Computed effective electron mass and band gap for crystals that contain hafnium

The table below lists the effective electron mass and band gap of 18 crystals that contain hafnium, calculated with PBE in FLEUR. Structural relaxation preceded the calculations and was carried out with PBEsol.

```
crystal           structure  electron mass (mₑ)  band gap (eV)
Hf2SN2             P6_3/mmc                0.44            0.9
HfPtGe         half-Heusler                1.00            1.2
HfGeO4                 Cmmm                0.34            1.7
HfSnO3     cubic perovskite                0.25            1.8
HfSi2SnO8              Pmmm                0.34            2.0
KHf2BiO6             P4/mmm                0.45            2.3
HfTiPb2O6             Fm-3m                0.79            2.4
HfSnPb2O6            P4/mmm                0.29            2.5
HfTiPb2O6               R3m                1.18            2.6
Ba2ZrHfO6            P4/mmm                0.51            3.4
BaHf2PbO6            P4/mmm                0.82            3.5
Zr3Hf2O10              C2/m                0.86            3.5
BaSrHf2O6              Cmmm                0.48            3.7
HfO2               fluorite                0.83            3.8
HfO2                 rutile                0.74            4.0
Sr2HfSnO6              C2/m                0.39            4.2
ZrHf3O8               P-42m                0.90            4.4
Sr2HfGeO6             Fm-3m                0.38            4.7
```

No clear relation between the band gap and the effective electron mass is apparent in this table. Averaged over the 4 crystals that contain tin, the effective electron mass is 0.32 mₑ. The remaining crystals give a mean of 0.69 mₑ. Values of the effective electron mass extend from 1.18 mₑ in the case of HfTiPb2O6 (R3m) to 0.25 mₑ in the case of HfSnO3.

Whether every one of these crystals can actually be made is not settled by such calculations. Some are known only on paper.